**Tabulated density of states near the Fermi level, maximum atomic spin moment and degree of spin polarisation near the Fermi level for crystals that contain iron**

In the table that follows, 10 crystals that contain iron are listed together with their density of states near the Fermi level, maximum atomic spin moment and degree of spin polarisation near the Fermi level, as calculated with r2SCAN in VASP 6.6.1. Unlike the other quantities, the mean atomic mass follows from the formula and is not a calculated result.

```json
[
  {"crystal": "YFe2", "structure": "cubic Laves", "DOS within 0.2 eV of the Fermi level (states/eV per atom)": 1.05, "max. spin moment of an atom (μB)": 2.5, "degree of spin polarisation (%)": 70.8, "mean atomic mass (u)": 66.87},
  {"crystal": "FeCo4Ni4", "structure": "I4/mmm", "DOS within 0.2 eV of the Fermi level (states/eV per atom)": 0.98, "max. spin moment of an atom (μB)": 3.0, "degree of spin polarisation (%)": 72.3, "mean atomic mass (u)": 58.48},
  {"crystal": "ScFe5", "structure": "P6/mmm", "DOS within 0.2 eV of the Fermi level (states/eV per atom)": 0.76, "max. spin moment of an atom (μB)": 2.6, "degree of spin polarisation (%)": 61.6, "mean atomic mass (u)": 54.03},
  {"crystal": "Sr2FeMoSe6", "structure": "Fm-3m", "DOS within 0.2 eV of the Fermi level (states/eV per atom)": 0.73, "max. spin moment of an atom (μB)": 3.5, "degree of spin polarisation (%)": 20.7, "mean atomic mass (u)": 80.09},
  {"crystal": "MnFeCo2Ni4", "structure": "Pmm2", "DOS within 0.2 eV of the Fermi level (states/eV per atom)": 0.64, "max. spin moment of an atom (μB)": 3.6, "degree of spin polarisation (%)": 55.1, "mean atomic mass (u)": 57.93},
  {"crystal": "Fe2Ni3Pd2Pt", "structure": "Pmm2", "DOS within 0.2 eV of the Fermi level (states/eV per atom)": 0.59, "max. spin moment of an atom (μB)": 3.4, "degree of spin polarisation (%)": 57.3, "mean atomic mass (u)": 86.96},
  {"crystal": "FeSi", "structure": "P6/mmm", "DOS within 0.2 eV of the Fermi level (states/eV per atom)": 0.58, "max. spin moment of an atom (μB)": 1.6, "degree of spin polarisation (%)": 24.8, "mean atomic mass (u)": 41.97},
  {"crystal": "ScFe3B2", "structure": "P6/mmm", "DOS within 0.2 eV of the Fermi level (states/eV per atom)": 0.47, "max. spin moment of an atom (μB)": 1.9, "degree of spin polarisation (%)": 51.8, "mean atomic mass (u)": 39.02},
  {"crystal": "Fe3PtB4", "structure": "Imm2", "DOS within 0.2 eV of the Fermi level (states/eV per atom)": 0.41, "max. spin moment of an atom (μB)": 2.4, "degree of spin polarisation (%)": 21.6, "mean atomic mass (u)": 50.73},
  {"crystal": "Ca2FePbO6", "structure": "I4/m", "DOS within 0.2 eV of the Fermi level (states/eV per atom)": 0.03, "max. spin moment of an atom (μB)": 3.3, "degree of spin polarisation (%)": 11.8, "mean atomic mass (u)": 43.92}
]
```

Crystals with a higher degree of spin polarisation near the Fermi level tend to have a higher density of states near the Fermi level as well. Comparison of ScFe3B2 with Sr2FeMoSe6 shows a departure from this pattern. The degree of spin polarisation near the Fermi level of ScFe3B2 is higher (51.8 % compared with 20.7 %), whereas its density of states near the Fermi level is lower (0.47 states/eV per atom compared with 0.73 states/eV per atom).